## Fermi velocity, formation energy and density of states near the Fermi level calculated for crystals of four elements

Here we turn to 9 crystals of four elements, whose Fermi velocity, formation energy and density of states near the Fermi level were calculated with PBE. All calculations were made in GPAW, and the table below sets out the results.

```
crystal   structure  mean Fermi velocity (×10⁵ m/s)  formation energy (eV/atom)  DOS within 0.2 eV of the Fermi level (states/eV per atom)
VSiSnC         P3m1                           2.535                       0.700                                                      0.511
YNbZnCo        Amm2                           2.674                      -0.012                                                      0.805
LuZrNbAl       Pmm2                           2.523                      -0.039                                                      1.339
NbAlCoCu       P4mm                           3.457                      -0.253                                                      0.664
TiAlCoCu       Pmmm                           3.206                      -0.322                                                      0.801
TiAlCoCu       P4mm                           2.854                      -0.353                                                      0.733
ZrCrCN          R3m                           3.222                      -0.714                                                      0.493
TaVCN        P4/mmm                           5.074                      -0.719                                                      0.569
BaHfBiP         R3m                           4.963                      -0.799                                                      0.425
```

The Fermi velocity spans a range from 2.523 ×10⁵ m/s for LuZrNbAl up to 5.074 ×10⁵ m/s for TaVCN. A higher Fermi velocity mostly goes together with a lower formation energy in this table, although some crystals depart from this. Exceptions exist, and NbAlCoCu and TiAlCoCu (P4mm) provide one. Although NbAlCoCu has the higher Fermi velocity of the two, 3.457 ×10⁵ m/s against 2.854 ×10⁵ m/s, its formation energy of -0.253 eV/atom is higher than that of TiAlCoCu (P4mm), -0.353 eV/atom. For VSiSnC the Fermi velocity is 2.535 ×10⁵ m/s, for LuZrNbAl it is 2.523 ×10⁵ m/s, hardly different. The formation energy of the two, 0.700 eV/atom and -0.039 eV/atom, differs clearly.